For 11 titanium vacancies, the maximum shift of a host atom, outward shift of the neighbours and defect formation energy were calculated in MACE 0.3.16 with MACE-MPA-0. The results are tabulated here.

```
crystal,crystal structure,defect,max. shift of a host atom (Å),mean outward shift of neighbours (Å),defect formation energy (eV)
ZrHfTi2N4,I-4m2,"Ti vacancy (site 2 of 2), cell of 31 atoms",0.100,0.10,2.599
Ti4CN3,Pm-3m,"Ti vacancy (next to 6 N), cell of 31 atoms",0.067,0.07,4.076
Ti7TaC4,R3m,"Ti vacancy (site 3 of 3), cell of 23 atoms",0.084,0.04,4.142
TiTa3C4,P4/mmm,"Ti vacancy, cell of 31 atoms",0.068,0.07,5.503
MgTiO3,C2/m,"Ti vacancy, cell of 29 atoms",0.903,0.18,12.345
BaTiO3,R3m,"Ti vacancy, +1.2% biaxial strain in the (0001) plane, cell of 34 atoms",0.344,0.33,13.052
Ba2TiPbO6,P4mm,"Ti vacancy, cell of 39 atoms",0.304,0.19,13.879
TiGeO4,Cmmm,"Ti vacancy, cell of 23 atoms",0.181,0.10,14.114
ZrHf2TiO8,I-4,"Ti vacancy, cell of 47 atoms",0.586,0.58,14.343
Sr2HfTiO6,I4/m,"Ti vacancy, cell of 39 atoms",0.162,0.09,15.353
Ti4PbP6O24,R-3,"Ti vacancy (site 2 of 2), cell of 34 atoms",0.769,0.33,16.162
```

In most cases, the maximum shift of a host atom is larger where the outward shift of the neighbours is larger. The Ti vacancy in BaTiO3 has a larger outward shift of the neighbours than the Ti vacancy in MgTiO3 (0.33 Å against 0.18 Å). Its maximum shift of a host atom is nevertheless smaller: 0.344 Å against 0.903 Å.